### Computed density and elastic constant C12 for crystals of two elements

Each row is one of 13 crystals of two elements, and the columns give its density and elastic constant C12 as calculated with EAM using LAMMPS 22 Jul 2025.

```
crystal   structure  density (g/cm³)  C12 (GPa)
CoCu3    Cu3Au type            8.902        110
AlAg7         Fm-3m            9.572         88
AlAg         P4/mmm            6.678         60
TiAu      CsCl type           11.250        131
Ta8Au        I4/mmm           16.673        150
Ta3W         P4/mmm           17.392        138
TiW2         I4/mmm           14.065        160
Ta2Pt        I4/mcm           17.323        195
Al5Cu          R-3c            3.435         78
Ni3Au2         R-3m           13.802        110
FePd      CsCl type           10.248        162
FeAg         P4/mmm            9.076         78
TiAl5         P-3m1            2.935         66
```

The highest elastic constant C12 in the table belongs to Ta2Pt (195 GPa), the lowest to AlAg (60 GPa). As a rule, the higher the density, the higher the elastic constant C12, though not without exceptions. One pair that goes against it is Ta3W (density 17.392 g/cm³, elastic constant C12 138 GPa) and FePd (density 10.248 g/cm³, elastic constant C12 162 GPa). Ta3W has the higher density, yet its elastic constant C12 is lower.